# Results for crystals of space group P6_3/mcm that contain antimony: lattice parameter a and density

The table lists the lattice parameter a and density of 6 crystals of space group P6_3/mcm that contain antimony. All values were calculated with PBE in Quantum ESPRESSO 7.5. With PBE, volumes are usually slightly overestimated. This makes densities slightly too low.

```
crystal	a (Å)	density (g/cm³)
Zr5Bi3Sb	9.00	9.4
Sc5FeSb3	8.63	5.6
La5Sb3	9.57	6.6
Sc5CoSb3	8.60	5.7
Sc5PtSb3	8.72	6.7
Sc5NiSb3	8.58	5.6
```

Where the lattice parameter a is larger, the density is mostly higher too. Compare Sc5FeSb3 with Sc5CoSb3. Sc5FeSb3 has the larger lattice parameter a of the two, 8.63 Å against 8.60 Å. Its density is still lower, 5.6 g/cm³ against 5.7 g/cm³. This pair is an exception. The lattice parameter a ranges from 8.58 Å for Sc5NiSb3 to 9.57 Å for La5Sb3.